**Computed density and volume per atom for crystals of two elements**

Here are the density and volume per atom of 9 crystals of two elements, as obtained from SOGGA calculations with GPAW 26.7.0. The mean atomic mass follows from the formula alone and was not computed.

```
crystal            density (g/cm³)  mean atomic mass (u)  volume per atom (Å³)
HfTe2 (CdI2 type)              8.3                   145                 28.90
MoTe2 (P6_3/mmc)               8.0                   117                 24.44
SnSe2 (CdI2 type)              5.9                    92                 26.11
MoSe2 (P6_3/mmc)               7.0                    85                 20.02
CdS (wurtzite)                 4.9                    72                 24.60
MoP (WC type)                  7.5                    63                 14.14
GaN (P6_3mc)                   6.3                    42                 11.10
SiO2 (I-42d)                   2.2                    20                 15.21
MgB2 (P6/mmm)                  2.7                    15                  9.45
```

HfTe2 has the largest volume per atom in the table at 28.90 Å³, and MgB2 the smallest volume per atom at 9.45 Å³. There is a tendency for the volume per atom to be larger where the mean atomic mass is higher. MoTe2 has a higher mean atomic mass than SnSe2 (117 u vs. 92 u), yet the volume per atom of MoTe2 is smaller: 24.44 Å³ vs. 26.11 Å³.